Crystals that contain titanium: minimum optical phonon frequency and volume per atom

For 9 crystals that contain titanium, minimum optical phonon frequency and volume per atom were calculated with PET-OMat-S in UPET 0.3.1, and the table gives the results.

```
crystal      structure  min. optical phonon at Γ (cm⁻¹)  volume per atom (Å³)
HfTiCrN3          I4mm                            115.5                 10.23
TiCo3       Cu3Au type                            190.5                 11.41
TiNbWC2            R3m                            120.5                 12.27
TiAlNi2        Heusler                            107.4                 12.75
TiCo2MoSi2      Pmc2_1                            150.6                 12.76
Ti2CoNiGe2      Pmn2_1                             98.2                 13.93
TiCu           WC type                            111.6                 14.37
HfTi2MoSi4        Pmm2                             37.7                 15.56
TiMo3             Cmmm                            101.2                 15.87
```

The largest volume per atom is that of TiMo3, at 15.87 Å³, and the smallest is that of HfTiCrN3, at 10.23 Å³. Where the volume per atom is larger, the minimum optical phonon frequency is mostly lower. An exception is TiCo2MoSi2. Its volume per atom, 12.76 Å³, is larger than that of HfTiCrN3, 10.23 Å³, but its minimum optical phonon frequency, 150.6 cm⁻¹, is higher than the 115.5 cm⁻¹ of HfTiCrN3. Split by whether they contain molybdenum, the crystals give mean volumes per atom of 14.73 Å³ for the 3 that do and 12.49 Å³ for the others.